6 crystals that contain germanium are listed below with their basal-plane lattice thermal conductivity at 300 K, linear thermal expansion coefficient at 300 K and elastic constant C33. All values were calculated with PBEsol in VASP.

| crystal | basal-plane lattice thermal conductivity at 300 K (W/(m K)) | linear thermal expansion at 300 K (×10⁻⁶/K) | C33 (GPa) |
|---|---|---|---|
| GeSiC2 (P-4m2) | 239 | 2.8 | 351.0 |
| Si3Ge (P3m1) | 70 | 2.9 | 200.9 |
| Si3Ge (P-4m2) | 73 | 3.2 | 145.9 |
| SiGe2 (I4_1/amd) | 59 | 4.8 | 130.3 |
| CdGeO3 (R-3) | 8 | 7.7 | 227.1 |
| MgGeN2 (R-3m) | 20 | 9.0 | 435.6 |

Of all entries, MgGeN2 shows the highest elastic constant C33 (435.6 GPa) and SiGe2 the lowest elastic constant C33 (130.3 GPa). The linear thermal expansion coefficient at 300 K and the elastic constant C33 show no consistent connection here.